The table lists the volume per atom and density of 17 crystals of space group P6/mmm, calculated with PBE in the unnamed code. Unlike the other quantities, the mean atomic mass is obtained from the formula rather than from the calculations.

```
crystal   mean atomic mass (u)  volume per atom (Å³)  density (g/cm³)
BO                          13                   7.2             3.11
MoH5                        17                   6.3             4.40
Li3ZrN                      25                  14.3             2.92
Si5S                        29                  15.3             3.11
NbAl2C2                     34                  18.1             3.13
Ge2F3                       40                  20.7             3.25
GdO4                        44                  16.3             4.50
Ga2GeO2                     49                  22.1             3.66
K3Te2                       74                  66.7             1.86
Cu3Sb2                      87                  21.7             6.64
SbAs2                       91                  40.1             3.75
Zr2Pd2Se                    95                  27.3             5.76
Sr2In                       97                  35.1             4.58
AlIn3Sb2                   102                  29.6             5.75
NaAg2I3                    103                  37.5             4.57
Zr3NbTe2                   104                  37.8             4.55
YbNb2W3                    152                  28.2             8.93
```

- The lowest density in the table is that of K3Te2 (1.86 g/cm³), and the highest density is that of YbNb2W3 (8.93 g/cm³).
- For the majority of entries, a higher density is accompanied by a higher mean atomic mass.
- MoH5 and K3Te2 run counter to this trend. The density is 4.40 g/cm³ for MoH5 and 1.86 g/cm³ for K3Te2, whereas the mean atomic mass is 17 u and 74 u, so that the mean atomic mass of MoH5 is lower despite its higher density.
- Although its atoms are heavier, K3Te2 is the less dense of the two, because they take up more room, 66.7 Å³ per atom against 6.3 Å³ for MoH5. As density is the mean atomic mass divided by the volume per atom, this accounts fully for the difference.
- Although the density of GdO4 (4.50 g/cm³) is close to that of NaAg2I3 (4.57 g/cm³), the mean atomic mass is 44 u for GdO4 and 103 u for NaAg2I3.

With PBE, calculated volumes generally exceed measured values slightly, which makes the densities slightly too low.